Below are the volume per atom and formation energy of 11 crystals of space group Amm2. They come from PBE calculations in VASP. Mean atomic masses are taken from the formula alone.

```
crystal	mean atomic mass (u)	volume per atom (Å³)	formation energy (eV/atom)
CoNiC2	35.41	8.07	0.59
NbWO5	50.96	13.79	-2.36
Zn3CdS4	54.60	21.63	-0.74
RbLaHf2O6	67.74	14.27	-3.29
KHf2BiO6	70.11	14.40	-2.71
CsPbF3	79.42	23.21	-2.53
ZrHf3CN3	85.09	12.01	-1.61
Nd3Fe3Ge7	85.28	19.00	-0.49
Ni5CuBi2	96.87	14.65	0.14
Cs2AgAuI3Cl3	105.77	39.08	-0.98
Ba8Sb2AsP	120.67	41.37	-0.80
```

Mean atomic mass and volume per atom mostly rise together. A higher mean atomic mass usually comes with a larger volume per atom. An exception is ZrHf3CN3. Its mean atomic mass of 85.09 u is higher than the 54.60 u of Zn3CdS4. Its volume per atom of 12.01 Å³ is smaller than the 21.63 Å³ of Zn3CdS4.

Another exception involves Ni5CuBi2 and CsPbF3. Ni5CuBi2 has the higher mean atomic mass, with 96.87 u compared with 79.42 u for CsPbF3. Even so, its volume per atom of 14.65 Å³ is smaller than the 23.21 Å³ of CsPbF3. The volume per atom is largest for Ba8Sb2AsP, at 41.37 Å³, and smallest for CoNiC2, at 8.07 Å³.